Crystals that contain indium: density and mean nearest-neighbour distance

For 12 crystals that contain indium we calculated the density and mean nearest-neighbour distance with SevenNet-l3i5 in SevenNet. The values are set out in the following table. The mean atomic mass column comes from the formula alone and involves no calculation.

\begin{tabular}{lrrr}
\hline
crystal & density (g/cm³) & mean nearest-neighbour distance (Å) & mean atomic mass (u) \\
\hline
NaInO2 (R-3m) & 5.44 & 2.30 & 42 \\
InAlN2 (Pmn2\_1) & 5.37 & 1.97 & 42 \\
CsTi2InO6 (P4/mmm) & 5.83 & 2.11 & 44 \\
YScGaInN4 (R3m) & 6.29 & 2.28 & 47 \\
Sc3In5N8 (P-4) & 5.50 & 2.14 & 51 \\
Sc3InC (Pm-3m) & 4.59 & 2.47 & 52 \\
Ga2InAsP2 (Cm) & 4.60 & 2.43 & 65 \\
In2Ni3S2 (R-3m) & 6.77 & 2.33 & 67 \\
Ga2InBAs4 (Pm) & 5.24 & 2.30 & 71 \\
GaInSbAs (Cm) & 5.31 & 2.61 & 95 \\
Y4In3Cu (Im-3m) & 6.15 & 3.22 & 95 \\
InTlTeSe (Ima2) & 6.68 & 2.94 & 131 \\
\hline
\end{tabular}

For density, the extremes are In2Ni3S2 at 6.77 g/cm³ and Sc3InC at 4.59 g/cm³, the former being the highest and the latter the lowest in the table. The mean atomic mass and the density do not appear to be related in any consistent way here.